Results for minimum optical phonon frequency, maximum zone-centre phonon frequency without LO shift and minimum direct gap of crystals of space group P-3m1 that contain oxygen

For 6 crystals of space group P-3m1 that contain oxygen, the minimum optical phonon frequency, maximum zone-centre phonon frequency without LO shift and minimum direct gap were calculated with r2SCAN+D3(BJ) using the unnamed plane-wave code, and the values are given below.

```
crystal,min. optical phonon at Γ (cm⁻¹),"max. phonon at Γ, no LO shift (cm⁻¹)",minimum direct gap (eV)
Mg2SiO4,152.8,991.9,5.72
LuInCu2O4,31.1,745.9,1.39
AlInCu2O4,51.0,771.3,1.86
ScInCu2O4,44.2,746.4,1.61
GaInCu2O4,43.1,748.9,1.54
Y2O3,142.7,509.0,5.27
```

Sorting by minimum direct gap and sorting by minimum optical phonon frequency give the same sequence of crystals.